Below are elastic constant C44, Young's modulus and elastic constant C11 of 11 crystals of space group P4_2/mnm. They come from SevenNet-l3i5 calculations run in SevenNet 0.13.0.

```
crystal	C44 (GPa)	Young's modulus (GPa)	C11 (GPa)
Na3AgO3	13.5	31	40.6
CuBi2O6	16.6	84	134.2
LuPd4P2	28.2	66	164.7
ZnBi2O6	42.8	123	130.8
Al3Co	44.8	105	182.7
Zn3Co	46.5	92	148.2
MgBi2O6	50.1	134	136.2
Ta2CdO6	53.1	186	234.7
Ta2ZnO6	69.6	201	235.3
LuCo4P2	88.4	187	245.2
MgSb2O6	92.4	234	218.6
```

As a tendency, a higher Young's modulus goes with a higher elastic constant C44. ZnBi2O6 and Zn3Co go against the tendency. The Young's modulus is higher for ZnBi2O6, at 123 GPa against 92 GPa. Its elastic constant C44 is still lower, at 42.8 GPa against 46.5 GPa.